### Films with (11-20) faces: work function, mean nearest-neighbour distance and surface energy

The table below lists the calculated work function, mean nearest-neighbour distance and surface energy of 11 films with (11-20) faces. All values were obtained with r2SCAN in VASP 6.6.1.

| crystal | crystal structure | film | work function (eV) | mean nearest-neighbour distance (Å) | surface energy (J/m²) |
|---|---|---|---|---|---|
| Ge3Sn2C(11-20) | P3m1 | 5.9 Å | 4.59 | 2.26 | 0.64 |
| AlGeP(11-20) | P3m1 | 5.9 Å | 5.18 | 2.35 | 1.12 |
| Co2NiSi6(11-20) | P-3m1 | 5.6 Å | 4.92 | 2.28 | 1.86 |
| TiTaSi2(11-20) | R-3m | 7.1 Å | 4.58 | 2.50 | 1.93 |
| V2SiC(11-20) | R-3m | 7.2 Å | 3.94 | 2.11 | 2.40 |
| CuIr(11-20) | R-3m | 8.0 Å | 4.61 | 2.55 | 2.47 |
| ZrVC2(11-20) | R-3m | 7.8 Å | 3.52 | 2.07 | 2.88 |
| ZrTiN2(11-20) | R-3m | 4.7 Å | 2.91 | 2.12 | 2.91 |
| Ti4CN3(11-20) | R-3m | 4.5 Å | 3.47 | 2.06 | 3.34 |
| TaN(11-20) | WC type | 10.2 Å | 4.57 | 2.17 | 3.45 |
| HfB2(11-20) | P6/mmm | 10.9 Å | 4.47 | 2.02 | 3.81 |

As a rule, though not without exceptions, the mean nearest-neighbour distance rises with the work function. The trend fails for HfB2(11-20) against ZrTiN2(11-20): HfB2(11-20) leads in work function (4.47 eV against 2.91 eV), but its mean nearest-neighbour distance is smaller (2.02 Å against 2.12 Å). Separating out the 3 crystals that contain nitrogen gives an average work function of 3.65 eV for this group and 4.48 eV for all others. The work function ranges from 2.91 eV for ZrTiN2(11-20) to 5.18 eV for AlGeP(11-20).